### Films that contain scandium compared by ionisation energy, surface energy and electron affinity

The table lists the ionisation energy, surface energy and electron affinity of 8 films that contain scandium, all calculated with r2SCAN in the unnamed code.

```
crystal          crystal structure    film  ionisation energy (eV)  surface energy (J/m²)  electron affinity (eV)
YSc2N3(010)                   C2/m   4.9 Å                   2.747                   2.77                    2.69
Sc4AlGaN6(010)                C2/m   9.2 Å                   3.557                   2.74                    2.16
ScN(110)               zinc blende  10.3 Å                   3.724                   1.73                    1.83
ScAlIn2N4(010)                  Cm   8.5 Å                   4.957                   1.60                    3.48
ScInO3(11-20)                  R3c   8.2 Å                   6.790                   1.55                    4.23
ScAlN2(110)                 P4/mmm  12.9 Å                   3.749                   1.11                    2.13
Y2ScAlO6(11-20)              P-6m2   3.5 Å                   6.117                   1.10                    2.01
Sc2O3(0001)                  P-3m1  11.1 Å                   7.298                   0.64                    2.94
```

YSc2N3(010) has the highest surface energy in the table, 2.77 J/m², while Sc2O3(0001) has the lowest, 0.64 J/m². Ionisation energy and surface energy roughly move against each other: where the ionisation energy is higher, the surface energy is mostly lower. Take ScAlIn2N4(010) and ScAlN2(110): the ionisation energy is higher for ScAlIn2N4(010) (4.957 eV against 3.749 eV), but the surface energy is higher (1.60 J/m² against 1.11 J/m²). The mean surface energy is 1.10 J/m² for the 3 crystals that contain oxygen and 1.99 J/m² for all the others.